Crystals of space group P-6m2 that contain oxygen: elastic constant C12 and minimum optical phonon frequency

The values below are calculated, not measured. They give the elastic constant C12 and minimum optical phonon frequency of 12 crystals of space group P-6m2 that contain oxygen, from SevenNet-0 runs in SevenNet 0.13.0.

```json
[
  {"crystal": "Na2AgSbO4", "C12 (GPa)": 180.42, "min. optical phonon at Γ (cm⁻¹)": 18.1},
  {"crystal": "Na2LiSbO4", "C12 (GPa)": 93.49, "min. optical phonon at Γ (cm⁻¹)": 27.1},
  {"crystal": "MgCuO2", "C12 (GPa)": 138.02, "min. optical phonon at Γ (cm⁻¹)": 179.8},
  {"crystal": "RbCaCO3F", "C12 (GPa)": 31.09, "min. optical phonon at Γ (cm⁻¹)": -71.3},
  {"crystal": "MgIn2SnO6", "C12 (GPa)": 150.65, "min. optical phonon at Γ (cm⁻¹)": 61.3},
  {"crystal": "Y2ScAlO6", "C12 (GPa)": 125.97, "min. optical phonon at Γ (cm⁻¹)": 97.1},
  {"crystal": "YSc2AlO6", "C12 (GPa)": 144.07, "min. optical phonon at Γ (cm⁻¹)": -157.3},
  {"crystal": "RbHgCO3F", "C12 (GPa)": 44.96, "min. optical phonon at Γ (cm⁻¹)": -210.0},
  {"crystal": "Nb2CO", "C12 (GPa)": 154.45, "min. optical phonon at Γ (cm⁻¹)": 94.8},
  {"crystal": "ScAlBi2O6", "C12 (GPa)": 141.55, "min. optical phonon at Γ (cm⁻¹)": 51.1},
  {"crystal": "Al2GaInO6", "C12 (GPa)": 251.66, "min. optical phonon at Γ (cm⁻¹)": -214.8},
  {"crystal": "ZnCd2O3", "C12 (GPa)": 110.24, "min. optical phonon at Γ (cm⁻¹)": 53.0}
]
```

The elastic constant C12 ranges from 31.09 GPa for RbCaCO3F to 251.66 GPa for Al2GaInO6. For these crystals, the minimum optical phonon frequency and the elastic constant C12 do not seem to be related. A negative value in this table marks an imaginary phonon frequency. An imaginary frequency means that the structure is not stable in this form.